Survey of mean nearest-neighbour distance and band gap across crystals that contain magnesium

We consider 11 crystals that contain magnesium. Their mean nearest-neighbour distance and band gap were computed in VASP at the rev-vdW-DF2 level and are listed below.

\begin{tabular}{lrrr}
\hline
crystal & structure & mean nearest-neighbour distance (Å) & band gap (eV) \\
\hline
MgTiSe3 & P4mm & 2.46 & 0.537 \\
MgPb5Se2S4 & Amm2 & 2.72 & 0.692 \\
MgSnO2 & Imma & 2.06 & 1.797 \\
MgCu2F12 & P-4m2 & 1.83 & 0.166 \\
MgZrO3 & P4mm & 2.02 & 2.236 \\
MgPbF4 & Pmn2\_1 & 2.12 & 4.519 \\
MgCuSn2H6 & Amm2 & 1.61 & 0.000 \\
Mg2CdSnSe4 & Pmm2 & 2.68 & 0.000 \\
MgSnO3 & P4mm & 2.02 & 1.215 \\
MgAl2Se4 & R-3m & 2.41 & 1.048 \\
MgSn3O4 & R3m & 2.19 & 1.114 \\
\hline
\end{tabular}

In this table, the mean nearest-neighbour distance and the band gap show no clear relation.